### Films with (100) faces: mean nearest-neighbour distance and surface energy

For 11 films with (100) faces I calculated the mean nearest-neighbour distance and surface energy with MACE-MPA-0, using MACE 0.3.16, and collected the results in the table below.

```
crystal,crystal structure,film,mean nearest-neighbour distance (Å),surface energy (J/m²)
CuAu3Sn4(100),C2/m,5.5 Å,2.719,0.69
VPt3(100),I4/mmm,3.8 Å,2.569,1.98
Fe3Ni2Pt(100),C2/m,11.5 Å,2.504,2.31
PdSi(100),Pnma,8.3 Å,2.448,1.49
BaNi2P2(100),I4/mmm,7.9 Å,2.408,0.86
Cu2GeSe3(100),Imm2,6.0 Å,2.388,0.30
FeSe2(100),Pnnm,11.7 Å,2.302,1.16
WMoN2(100),Imm2,8.5 Å,2.094,2.15
MoO2(100),P4_2/mnm,11.7 Å,2.000,1.12
HfTiO4(100),C2/m,15.2 Å,1.950,0.88
LuNi2B2C(100),I4/mmm,8.7 Å,1.834,2.06
```

Of all the entries, LuNi2B2C(100) has the smallest mean nearest-neighbour distance (1.834 Å), while CuAu3Sn4(100) has the largest (2.719 Å). For these crystals, knowing the mean nearest-neighbour distance doesn't tell you much about the surface energy.